### A table of bulk modulus, elastic constant C33 and band gap for crystals that contain hydrogen

VASP calculations at the r2SCAN level supplied the bulk modulus, elastic constant C33 and band gap of the 11 crystals that contain hydrogen collected here.

| crystal | bulk modulus (GPa) | C33 (GPa) | band gap (eV) |
|---|---|---|---|
| KMgBiH6 (P3m1) | 10 | 23 | 2.8 |
| ZrH2 (I4/mmm) | 139 | 166 | 0.0 |
| MgH2 (rutile) | 54 | 144 | 4.4 |
| SrAlSiH (P3m1) | 56 | 72 | 0.9 |
| Sc3GaH12 (R-3m) | 28 | 70 | 1.6 |
| SrAlGeH (P3m1) | 54 | 72 | 1.0 |
| Al3GaH12 (R-3m) | 37 | 93 | 2.6 |
| CoPtH6 (R-3) | 56 | 114 | 0.0 |
| GaIn3H12 (R-3m) | 30 | 69 | 0.9 |
| SrAlSnH (P3m1) | 45 | 59 | 0.9 |
| HfH2 (I4/mmm) | 158 | 192 | 0.0 |

KMgBiH6 has the lowest bulk modulus in the set, 10 GPa, while that of HfH2 is the highest, at 158 GPa. In most rows, bulk modulus and elastic constant C33 move together: a higher bulk modulus usually comes with a higher elastic constant C33. One pair that goes against it is SrAlSiH and MgH2. Although SrAlSiH has the higher bulk modulus, 56 GPa compared with 54 GPa, its elastic constant C33 of 72 GPa is lower than the 144 GPa of MgH2. SrAlSnH and Sc3GaH12 also go against the trend: SrAlSnH has the higher bulk modulus, 45 GPa against 28 GPa, yet its elastic constant C33 is lower than that of Sc3GaH12, 59 GPa against 70 GPa. Down a group, the bulk modulus declines at each step in this series: SrAlSiH 56 GPa, SrAlGeH 54 GPa, SrAlSnH 45 GPa.